# Point defects in crystals that contain magnesium compared by maximum shift of a host atom and outward shift of the neighbours

We calculated the maximum shift of a host atom and outward shift of the neighbours of 7 point defects in crystals that contain magnesium with PBE, running the calculations in CP2K. The table gathers the results.

| crystal | crystal structure | defect | max. shift of a host atom (Å) | mean outward shift of neighbours (Å) |
|---|---|---|---|---|
| Li2Mg3As2S | P4/mmm | As vacancy, cell of 31 atoms | 0.4 | 0.166 |
| MgZn5O6 | P3m1 | O vacancy (site 6 of 6), cell of 35 atoms | 0.3 | -0.053 |
| MgPb3Se4 | R-3m | Mg vacancy, cell of 31 atoms | 0.2 | 0.136 |
| Mg2GeO4 | Imma | O vacancy (site 4 of 4), cell of 27 atoms | 0.2 | -0.146 |
| Mg2Sn | antifluorite | Mg vacancy, cell of 23 atoms | 0.1 | -0.036 |
| Li4Mg2SnPb | R-3m | Li-on-Sn antisite, cell of 32 atoms | 0.0 | 0.047 |
| Mg3CdTe4 | P-43m | Cd-on-Mg antisite, cell of 32 atoms | 0.0 | 0.021 |

The outward shift of the neighbours and the maximum shift of a host atom do not follow each other in any clear way across these crystals. Start by finding the ends of the range. The As vacancy in Li2Mg3As2S has the largest outward shift of the neighbours in the table, 0.166 Å, and the O vacancy in Mg2GeO4 has the smallest outward shift of the neighbours, -0.146 Å.